## Effective electron mass and band gap of crystals that contain scandium

None of the values below were measured. The effective electron mass and band gap of these 9 crystals that contain scandium were calculated with PBEsol in SIESTA. Structural relaxation was done beforehand, with PBE. No calculation was needed for the mean atomic mass, which the formula determines.

| crystal | structure | electron mass (mₑ) | band gap (eV) | mean atomic mass (u) |
|---|---|---|---|---|
| LaScSi2O7 | C2 | 2.148 | 4.47 | 32 |
| Sc2Si2O7 | C2/m | 1.957 | 4.22 | 23 |
| ScInSi2O7 | C2 | 0.521 | 3.33 | 30 |
| Sc3Zn2GaO8 | R-3m | 0.311 | 2.83 | 33 |
| ScZnGaO4 | Imma | 0.272 | 2.52 | 35 |
| ScAl2BiO6 | R32 | 0.471 | 2.32 | 40 |
| Sc2Al3CuO8 | P1 | 0.501 | 1.90 | 26 |
| ScTaSn2O6 | P4/mmm | 0.241 | 1.53 | 56 |
| Sr2ScTaO6 | P4/mmm | 0.422 | 1.27 | 50 |

By and large, the larger the band gap, the larger the effective electron mass. Not every pair fits. With a band gap of 2.83 eV, Sc3Zn2GaO8 is ahead of Sc2Al3CuO8 at 1.90 eV, but its effective electron mass of 0.311 mₑ is smaller than the 0.501 mₑ of Sc2Al3CuO8. LaScSi2O7 tops the list for band gap with 4.47 eV, while Sr2ScTaO6 comes last with 1.27 eV.

With PBEsol, calculated band gaps tend to fall below the measured values.